**Densities of states near the Fermi level of crystals that contain tantalum**

Calculated densities of states near the Fermi level for 10 crystals that contain tantalum. Method: r2SCAN. Code: GPAW. Not computed: mean atomic mass. It is fixed by the formula.

| crystal | structure | mean atomic mass (u) | DOS within 0.2 eV of the Fermi level (states/eV per atom) |
|---|---|---|---|
| TaGa3 | I4/mmm | 97.5 | 0.152 |
| Ti2TaSiC4 | P3m1 | 44.1 | 0.335 |
| Ta2WMoP4 | Pmm2 | 95.7 | 0.433 |
| Zr3TaGe2C2 | Cmm2 | 78.0 | 0.444 |
| TaNb3C2N2 | Pmm2 | 64.0 | 0.534 |
| Ta2VOs | Heusler | 150.8 | 0.607 |
| TaWSi | Ima2 | 131.0 | 0.643 |
| TiTa2W3 | P2/m | 160.2 | 0.896 |
| Ti2TaAl2W3 | C2 | 110.3 | 1.026 |
| HfTa2 | cubic Laves | 180.1 | 2.212 |

Sorting by mean atomic mass roughly sorts by density of states near the Fermi level too. A higher mean atomic mass mostly goes with a higher density of states near the Fermi level. One case that does not fit: TaGa3 against TaNb3C2N2. The mean atomic mass of TaGa3 is higher (97.5 u against 64.0 u). Its density of states near the Fermi level is lower (0.152 states/eV per atom against 0.534 states/eV per atom). The density of states near the Fermi level of HfTa2 is the highest here, 2.212 states/eV per atom. That of TaGa3 is the lowest, 0.152 states/eV per atom.